Listed here are the elastic constant C13 and elastic constant C44 of 11 crystals of two elements, as obtained from SevenNet-0 calculations run in SevenNet.

| crystal | structure | C13 (GPa) | C44 (GPa) |
|---|---|---|---|
| Mg3Sb2 | P-3m1 | 28.71 | 17.76 |
| Al2Co | P-3m1 | 142.53 | 30.44 |
| TiO2 | P4_2/mnm | 156.15 | 91.15 |
| TaPd | P4/nmm | 180.15 | 32.23 |
| Sn3Bi | I-42d | 25.84 | 1.32 |
| Ag5Au4 | I4/mmm | 100.91 | 14.16 |
| MnPd | P4/mmm | 141.44 | 70.76 |
| BeTe | wurtzite | 39.69 | 15.17 |
| Ge11Sn | P3m1 | 33.64 | 9.39 |
| NaN3 | R-3m | 19.88 | 9.42 |
| TaN | I4_1md | 216.80 | 136.83 |

There is a tendency for the elastic constant C44 to be higher when the elastic constant C13 is higher. Compare Ag5Au4 with Mg3Sb2. The elastic constant C13 of Ag5Au4 is higher (100.91 GPa against 28.71 GPa), while its elastic constant C44 is lower (14.16 GPa against 17.76 GPa), contrary to the tendency. The highest elastic constant C44 in the table belongs to TaN, at 136.83 GPa. The lowest belongs to Sn3Bi, at 1.32 GPa.